# Bulk modulus, maximum zone-centre phonon frequency without LO shift and Debye temperature across crystals of space group Pmc2_1

The table below lists the bulk modulus, maximum zone-centre phonon frequency without LO shift and Debye temperature of 6 crystals of space group Pmc2_1, calculated with SevenNet-l3i5 in SevenNet 0.13.0.

| crystal | bulk modulus (GPa) | max. phonon at Γ, no LO shift (cm⁻¹) | elastic Debye temperature (K) |
|---|---|---|---|
| WMoN2 | 332 | 545 | 455 |
| Ni3IrSi4 | 173 | 392 | 363 |
| Ni3PdSi4 | 162 | 398 | 381 |
| Mg3NiSi2O8 | 120 | 930 | 674 |
| Mg3ZnSi2O8 | 119 | 940 | 596 |
| NiPdSn2 | 89 | 201 | 175 |

Looking at the maximum zone-centre phonon frequency without LO shift, NiPdSn2 is at the low end of the table with 201 cm⁻¹ and Mg3ZnSi2O8 at the high end with 940 cm⁻¹. A higher maximum zone-centre phonon frequency without LO shift tends to come with a higher Debye temperature in this table. Mg3ZnSi2O8 does not fit this tendency. Its maximum zone-centre phonon frequency without LO shift is higher than that of Mg3NiSi2O8 (940 cm⁻¹ against 930 cm⁻¹), yet its Debye temperature is lower (596 K against 674 K).